# Elastic constant C44 and bulk modulus across a set of crystals that contain chlorine

Using MACE with MACE-MPA-0, the elastic constant C44 and bulk modulus were calculated for 18 crystals that contain chlorine. The table below shows what came out.

| crystal | structure | C44 (GPa) | bulk modulus (GPa) |
|---|---|---|---|
| La3PrCl4O4 | I4mm | 22.3 | 70 |
| CsSnCl3 | cubic perovskite | 7.5 | 22 |
| Cs2BrCl | P4/mmm | 3.6 | 14 |
| La3BiCl4O4 | I4mm | 17.9 | 59 |
| Cs2MoCl6 | Fm-3m | 3.1 | 6 |
| ZnGeCl6 | R-3 | 10.3 | 20 |
| MgCl2 | I-42d | 4.4 | 6 |
| NaCl | rock salt | 12.4 | 21 |
| Tl3BrCl2 | P-6m2 | 7.2 | 19 |
| Sc2PCl3 | P4/mmm | 17.0 | 55 |
| BaMgAsCl | P4/nmm | 6.0 | 36 |
| Sn8Sb4Br3Cl | R-3m | 10.9 | 31 |
| Cs2GaAgCl6 | P-3m1 | 1.6 | 11 |
| ZnSnCl6 | R-3 | 13.6 | 19 |
| LiAgBrCl | P4/mmm | 10.6 | 32 |
| LiGaNiCl6 | P-31c | 21.8 | 43 |
| Na3LiCl4 | P-43m | 7.5 | 19 |
| Cu2BiCl | R3m | 10.6 | 47 |

In this table, a higher elastic constant C44 mostly comes with a higher bulk modulus. We should read this as a tendency, since not every pair of crystals follows it. ZnSnCl6 does not follow this pattern. Its elastic constant C44 of 13.6 GPa is higher than the 6.0 GPa of BaMgAsCl, yet its bulk modulus, 19 GPa, is lower than that of BaMgAsCl (36 GPa). It helps to compare groups. Among the 4 crystals that contain caesium, the bulk modulus averages 13 GPa, whereas the remaining crystals average 34 GPa. It is worth keeping in mind that these calculations do not show whether every crystal here can be made. Some are known only on paper.